Calculations with PBE in VASP 6.6.1 give the density, mean nearest-neighbour distance, formation energy and band gap for each of the 10 crystals that contain nitrogen in the table. Measured band gaps are usually larger than those obtained with PBE. The calculations say nothing about whether all of these crystals can be made. Some of them have so far only been described on paper.

```
crystal,structure,density (g/cm³),mean nearest-neighbour distance (Å),formation energy (eV/atom),band gap (eV)
Al3BN4,Pm,3.250,1.74,-1.1553,4.175
Al2InN3,R3,4.740,1.94,-0.8277,1.837
AlGaIn2N4,Pmm2,6.096,1.98,-0.1893,0.411
Ga5In3N8,P3m1,6.258,2.01,-0.1853,0.213
GaIn3N4,P6_3mc,6.547,2.05,-0.0273,0.000
ScAl2Ga2N5,C2/m,5.313,2.06,-0.8169,2.094
TaV2CN2,Amm2,9.253,2.13,-0.8104,0.000
TaVCN,Pmm2,10.528,2.16,-0.6279,0.000
HfMo3N4,P2/m,10.310,2.19,-0.6718,0.000
BaSnN3,cubic perovskite,6.250,2.32,0.6328,0.000
```

Among the crystals, 4 contain aluminium. Their mean band gap is 2.129 eV, while the other crystals have a mean of 0.035 eV. As a tendency, a larger band gap goes with a lower density. A few crystals may depart from it. The trend does not hold for Ga5In3N8 and BaSnN3. Although Ga5In3N8 has the larger band gap, 0.213 eV compared with 0.000 eV, its density of 6.258 g/cm³ is higher than that of BaSnN3, 6.250 g/cm³.